## Computed change in volume per atom and maximum gap near the Fermi level for selected point defects in crystals that contain tellurium

For this exercise, the change in volume per atom and maximum gap near the Fermi level of 15 point defects in crystals that contain tellurium were calculated with rev-vdW-DF2, using Quantum ESPRESSO, and collected in the table below.

\begin{tabular}{lrrrr}
\hline
crystal & crystal structure & defect & change in volume (\%) & max. gap near the Fermi level (eV) \\
\hline
Ge2Bi2Te5 & P-3m1 & P-doped, cell of 36 atoms & -2.20 & 0.579 \\
MoTeSe & P6\_3mc & Bi-doped, cell of 24 atoms & -0.52 & 0.524 \\
WMo2Te6 & P3m1 & Re-doped, cell of 36 atoms & -0.14 & 0.480 \\
WMoTe2Se2 & P-6m2 & V-doped, cell of 24 atoms & -1.00 & 0.403 \\
WMoTe3S & P3m1 & Cl-doped, cell of 24 atoms & 0.57 & 0.384 \\
Mo2Te3Se & P3m1 & 8.33\% As & -2.53 & 0.374 \\
W2TeS3 & P3m1 & As-doped, cell of 24 atoms & -0.23 & 0.338 \\
WTeSe & P-6m2 & 12.5\% Ta & 1.08 & 0.336 \\
ScGe2SbTe5 & P3m1 & Sn-doped, cell of 36 atoms & 0.01 & 0.326 \\
Ge2Sb2Te5 & P-3m1 & 5\% Br & -0.35 & 0.320 \\
WMoTe2SeS & P3m1 & Cl-doped, cell of 24 atoms & -1.22 & 0.319 \\
WMoTeSe3 & P3m1 & 5.56\% I & 0.83 & 0.313 \\
MoTe2 & P6\_3/mmc & 25\% I & 1.60 & 0.275 \\
Ga2In2Te3S & P3m1 & Cd-doped, cell of 32 atoms & -1.50 & 0.268 \\
GeSb2Te4 & R3m & Au-doped, cell of 28 atoms & -1.99 & 0.230 \\
\hline
\end{tabular}

The change in volume per atom was largest for MoTe2 with 25% I and smallest for Mo2Te3Se with 8.33% As, with values of 1.60 % and -2.53 %. We found no clear connection between change in volume per atom and maximum gap near the Fermi level among these crystals.